Calculations with PET-MAD-S 1.6 in UPET supply the elastic constant C13, volume per atom, bulk modulus and elastic constant C11 of 9 crystals that contain tantalum, which the following table sets side by side.

```
crystal	structure	C13 (GPa)	volume per atom (Å³)	bulk modulus (GPa)	C11 (GPa)
TaNb6	I4/mmm	94	18.22	109.69	142.41
TiTaAl2	P4/mmm	101	16.32	127.78	238.04
ZrTaB2	R-3m	114	13.44	175.69	321.25
TaMoSiC	R3m	168	13.34	209.63	292.77
ScTaC2	P6_3/mmc	141	11.75	202.62	364.01
Ta4NbN5	P-6m2	86	10.76	268.86	547.56
Ta2NbV3N6	P-6	137	10.51	308.66	551.28
Ta2VN3	P-6m2	107	10.12	298.34	593.70
Ta2V3CN4	I4/mmm	109	9.61	275.58	454.86
```

Between Ta2V3CN4, at 9.61 Å³, and TaNb6, at 18.22 Å³, lie the volumes per atom of all the other crystals. Sort the crystals by bulk modulus, and their volumes per atom mostly run the other way. The trend does not hold for Ta2NbV3N6 and Ta2V3CN4. The bulk modulus of Ta2NbV3N6 (308.66 GPa) exceeds that of Ta2V3CN4 (275.58 GPa), while the volume per atom of Ta2NbV3N6 (10.51 Å³) is larger than the 9.61 Å³ of Ta2V3CN4. The mean volume per atom reaches 10.25 Å³ in the 4 crystals that contain nitrogen and 14.61 Å³ in the remaining crystals.